Table of electron affinity, energy above the bulk, effective electron mass and ionisation energy for sheets that contain germanium

Calculations with rev-vdW-DF2 in VASP gave electron affinity, energy above the bulk, effective electron mass and ionisation energy for 8 sheets that contain germanium, as tabulated below.

```
crystal             form  electron affinity (eV)  energy above the bulk (J/m²)  electron mass (mₑ)  ionisation energy (eV)
GeSnSb4Te8  single layer                     4.4                           0.4                 0.1                     4.9
GeH         single layer                     4.0                           0.2                 0.1                     5.1
GeO             3 layers                     3.8                           0.5                 0.4                     5.1
GeSnS3      single layer                     4.0                           0.4                 0.8                     5.8
GeI2        single layer                     3.9                           0.2                 0.2                     6.0
GeSiO3      single layer                     1.8                           0.2                 1.2                     6.1
Sc2Ge2S5    single layer                     5.2                           0.3                 0.3                     6.2
Ge3Sb2O9    single layer                     2.5                           0.7                 6.0                     6.5
```

Sc2Ge2S5 has the largest electron affinity, 5.2 eV, and GeSiO3 the smallest, 1.8 eV. Electron affinity generally runs against effective electron mass: crystals whose effective electron mass is larger mostly have a smaller electron affinity. Sc2Ge2S5 and GeH run against this tendency. Sc2Ge2S5 has the larger effective electron mass, 0.3 mₑ against 0.1 mₑ, yet its electron affinity is larger: 5.2 eV against 4.0 eV.